## Table of distance to the site's neighbours, density of states near the Fermi level and change in volume per atom, point defects in crystals that contain aluminium

This table covers 8 point defects in crystals that contain aluminium. The columns give distance to the site's neighbours, density of states near the Fermi level and change in volume per atom, calculated with PBEsol in the unnamed code.

| crystal | crystal structure | defect | mean distance to neighbours (Å) | DOS within 0.4 eV of the Fermi level (states/eV per atom) | change in volume (%) |
|---|---|---|---|---|---|
| Al3In | I4/mmm | Sn-doped, cell of 32 atoms | 3.072 | 0.44 | 2.014 |
| Mn2AlB2 | Cmmm | 20% Pb | 2.507 | 0.63 | 5.358 |
| AlRu | CsCl type | 6.25% Sb | 2.608 | 0.71 | 1.452 |
| Al3Ir | P6_3/mmc | 25% Pt | 2.684 | 0.22 | 0.505 |
| AlCu | C2/m | 10% Sn | 2.783 | 0.23 | 3.187 |
| ZrAl3 | I4/mmm | Ta-doped, cell of 32 atoms | 2.857 | 0.28 | -1.197 |
| MnAl | P4/mmm | 25% Ga | 2.627 | 0.58 | -0.060 |
| AlIr | CsCl type | 6.25% Pb | 2.693 | 0.52 | 2.847 |

The change in volume per atom is largest for Mn2AlB2 with 20% Pb (5.358 %) and smallest for Ta-doped ZrAl3 (-1.197 %). The distance to the site's neighbours and the change in volume per atom show no clear relation in this table.